The table below lists the calculated effective hole mass, minimum direct gap and effective electron mass of 15 crystals that contain gallium, obtained with PW91 in SIESTA. Structural relaxation was not part of these runs: it had been done before with PBEsol.

| crystal | hole mass (mₑ) | minimum direct gap (eV) | electron mass (mₑ) |
|---|---|---|---|
| GaTlTeSe (Fmmm) | 0.38 | 0.34 | 0.53 |
| Ga5SbAs2P2 (I-4m2) | 0.11 | 0.55 | 0.05 |
| Al5GaSb6 (P3m1) | 0.17 | 0.64 | 0.09 |
| AlGa5As6 (P3m1) | 0.10 | 0.71 | 0.04 |
| AlGa2As3 (P3m1) | 0.14 | 0.72 | 0.06 |
| VGaC2 (P6_3mc) | 0.78 | 1.04 | 0.64 |
| Ga2CdTe4 (I-4) | 0.21 | 1.20 | 0.12 |
| Al5GaAs6 (P3m1) | 0.25 | 1.34 | 0.12 |
| AlGa2AsP2 (P3m1) | 0.19 | 1.45 | 0.38 |
| AlGa4AsP4 (Imm2) | 0.22 | 1.52 | 0.32 |
| Al5GaP6 (P3m1) | 0.40 | 2.01 | 0.36 |
| Sc2GaInO6 (P-3m1) | 0.70 | 2.21 | 0.30 |
| BaZrGa2O6 (P4/mmm) | 1.11 | 2.22 | 0.60 |
| AlGaB2N4 (Amm2) | 0.64 | 3.28 | 0.48 |
| Al5GaN6 (P3m1) | 0.76 | 3.62 | 0.31 |

If the rows are compared pairwise, the one with the larger minimum direct gap usually also has the larger effective hole mass. Against the tendency, AlGa2As3 combines a larger minimum direct gap than GaTlTeSe (0.72 eV against 0.34 eV) with an effective hole mass that is smaller (0.14 mₑ against 0.38 mₑ). Both Sc2GaInO6 and BaZrGa2O6 have close values of minimum direct gap (2.21 eV and 2.22 eV), yet Sc2GaInO6 has an effective hole mass of 0.70 mₑ and BaZrGa2O6 one of 1.11 mₑ.